**Results on mean nearest-neighbour distance and density for crystals of space group Amm2**

The table below lists the mean nearest-neighbour distance and density of 9 crystals of space group Amm2, as calculated with PET-OMat-S in UPET. The mean atomic mass listed in the table is not a result of the calculations but follows directly from the chemical formula.

```
crystal     mean atomic mass (u)  mean nearest-neighbour distance (Å)  density (g/cm³)
AlGa3AsP3                     50                                 2.40            3.893
MgGeO2                        32                                 2.00            4.435
KScPb2O6                      59                                 2.18            6.178
ZrHfAl2Ni2                    74                                 2.57            7.719
Cu5AgSb2                      84                                 2.62            8.650
Mn2Fe5Pt                      73                                 2.46           10.079
Pd2Pt4Ge3                    135                                 2.53           14.137
IrRu5WMo                     122                                 2.69           14.151
CuPt                         129                                 2.58           14.641
```

The mean nearest-neighbour distance ranges from 2.00 Å for MgGeO2 to 2.69 Å for IrRu5WMo. The table shows a tendency for mean atomic mass and mean nearest-neighbour distance to increase together, though not without exceptions. The comparison of Pd2Pt4Ge3 with Cu5AgSb2 runs against this tendency. Although the mean atomic mass of Pd2Pt4Ge3 is higher, at 135 u compared with 84 u, its mean nearest-neighbour distance of 2.53 Å is smaller than the 2.62 Å of Cu5AgSb2.